# Computed density, minimum direct gap and mean nearest-neighbour distance for crystals that contain gallium

For 9 crystals that contain gallium, we calculated the density, minimum direct gap and mean nearest-neighbour distance with PBEsol, using VASP. The results are collected in the table below. The mean atomic mass needs no calculation, since it follows from the chemical formula alone.

| crystal | structure | density (g/cm³) | minimum direct gap (eV) | mean atomic mass (u) | mean nearest-neighbour distance (Å) |
|---|---|---|---|---|---|
| AlGa2P2N | I-4m2 | 3.956 | 0.62 | 40.40 | 2.190 |
| VGaS4 | Cmcm | 3.410 | 0.55 | 41.48 | 2.180 |
| GaSbSe3 | Cc | 5.321 | 0.85 | 85.68 | 2.463 |
| ZnAl3GaCdO8 | R3m | 5.269 | 2.82 | 32.60 | 1.945 |
| Y2ScGaN4 | P-42m | 4.769 | 0.51 | 43.56 | 2.086 |
| Sc3GaInN5 | I4mm | 5.761 | 0.40 | 38.94 | 2.167 |
| AlGa3Ag4Te8 | C2 | 5.871 | 0.42 | 105.53 | 2.661 |
| GaIn2B3N6 | Cm | 6.053 | 1.44 | 34.65 | 1.722 |
| Ga2AsN | Cm | 5.805 | 0.41 | 57.09 | 2.085 |

The mean nearest-neighbour distance ranges from 1.722 Å for GaIn2B3N6 to 2.661 Å for AlGa3Ag4Te8. Crystals with a higher mean atomic mass tend to have a larger mean nearest-neighbour distance as well, although the trend is not strict. Ga2AsN runs against this trend. Its mean atomic mass is higher than that of AlGa2P2N (57.09 u against 40.40 u), yet its mean nearest-neighbour distance is smaller (2.085 Å against 2.190 Å). It should be kept in mind that these calculations do not establish whether every crystal listed can be made. Some exist only on paper.